Table of density and mean nearest-neighbour distance for crystals that contain sulfur

Density and mean nearest-neighbour distance of 7 crystals that contain sulfur, from PET-MAD-S 1.6 calculations in UPET. Mean atomic mass follows from the formula, not from the calculations.

```
crystal       structure  mean atomic mass (u)  density (g/cm³)  mean nearest-neighbour distance (Å)
TaTeS             F-43m                   114            7.653                               2.5765
MgCu2SnS4           I-4                    50            4.008                               2.3407
HfSiS            P4/nmm                    80            7.976                               2.5948
Hf3SnTeSe2S5         Cm                    92            6.105                               2.6007
Cd3Te2S           I-4m2                   104            5.456                               2.7096
FeAsS            P2_1/c                    54            6.331                               2.2435
CdPb3Te2S2       P4/mmm                   132            7.410                               3.0615
```

Mean nearest-neighbour distance is largest for CdPb3Te2S2 (3.0615 Å) and smallest for FeAsS (2.2435 Å). On the whole, the larger the mean nearest-neighbour distance, the higher the mean atomic mass.

Against the trend, Hf3SnTeSe2S5 has a larger mean nearest-neighbour distance than TaTeS, 2.6007 Å against 2.5765 Å, while its mean atomic mass of 92 u is lower than the 114 u of TaTeS. Similar mean nearest-neighbour distance, different mean atomic mass: TaTeS has 2.5765 Å and 114 u, HfSiS has 2.5948 Å and 80 u. Not all crystals listed here are necessarily possible to make. Some exist only on paper, and calculations like these do not settle the question.